**Crystals of space group P2_12_12_1 that contain oxygen: lattice parameter b and formation energy**

The table lists the lattice parameter b and formation energy of 7 crystals of space group P2_12_12_1 that contain oxygen, calculated with PBE+U in VASP 6.6.1. The column of mean atomic mass depends only on the formula of each crystal, not on the calculations.

| crystal | b (Å) | mean atomic mass (u) | formation energy (eV/atom) |
|---|---|---|---|
| NaNiSiO4 | 7.34 | 25 | -2.131 |
| CaLaCoO4 | 6.90 | 43 | -2.794 |
| BaInCoO4 | 6.49 | 54 | -2.004 |
| NaCo2AuO3 | 6.39 | 55 | -1.073 |
| NaTlNi2O3 | 6.38 | 56 | -1.055 |
| SrVTlO4 | 7.67 | 58 | -2.525 |
| BaErVO4 | 6.93 | 60 | -3.072 |

Where the lattice parameter b is larger, the formation energy is mostly lower. Contrary to this tendency, the formation energy of NaNiSiO4 (-2.131 eV/atom) is higher than that of CaLaCoO4 (-2.794 eV/atom), even though the lattice parameter b of NaNiSiO4 (7.34 Å) is larger than that of CaLaCoO4 (6.90 Å). In addition, SrVTlO4 has a larger lattice parameter b than BaErVO4 (7.67 Å and 6.93 Å, respectively) but a higher formation energy (-2.525 eV/atom and -3.072 eV/atom, respectively), which constitutes a further exception. The largest and smallest values of the lattice parameter b are those of SrVTlO4 (7.67 Å) and NaTlNi2O3 (6.38 Å). For the 3 crystals that contain cobalt, the lattice parameter b averages 6.59 Å. The remaining crystals average 7.08 Å.